Below, 16 crystals of space group P4/mmm are listed together with their maximum atomic spin moment and density of states near the Fermi level. All values were computed in SIESTA with WC. Prior to these calculations, all structures were relaxed with PBE.

| crystal | max. spin moment of an atom (μB) | DOS within 0.2 eV of the Fermi level (states/eV per atom) |
|---|---|---|
| BaSrRu2O6 | 1.220 | 0.51 |
| MnCoNi6 | 3.283 | 1.14 |
| Mn3Fe2Ni5 | 3.521 | 0.95 |
| MnFePt6 | 3.969 | 0.81 |
| Fe2Co3Ni5 | 2.806 | 1.36 |
| FeNi6Pt | 2.950 | 1.25 |
| NbFePb2O6 | 3.585 | 0.24 |
| CoNi6Pt | 1.837 | 1.48 |
| ScTaCo2 | 0.843 | 1.02 |
| KLaCr2O6 | 1.901 | 0.48 |
| Mn6GaInC2 | 2.677 | 0.84 |
| Mn6GaCdC2 | 2.945 | 0.88 |
| Fe2Ni5Cu3 | 2.874 | 1.02 |
| Fe2Ni5Pt3 | 2.857 | 1.12 |
| LaVSO2 | 1.320 | 0.54 |
| MnNi6Pt | 3.389 | 1.44 |

No crystal in the table exceeds the density of states near the Fermi level of CoNi6Pt (1.48 states/eV per atom), and none falls below that of NbFePb2O6 (0.24 states/eV per atom). The maximum atomic spin moment shows no systematic dependence on the density of states near the Fermi level for these crystals. Among the entries, 4 crystals contain oxygen. Their mean density of states near the Fermi level is 0.44 states/eV per atom, against 1.11 states/eV per atom for the rest of the table.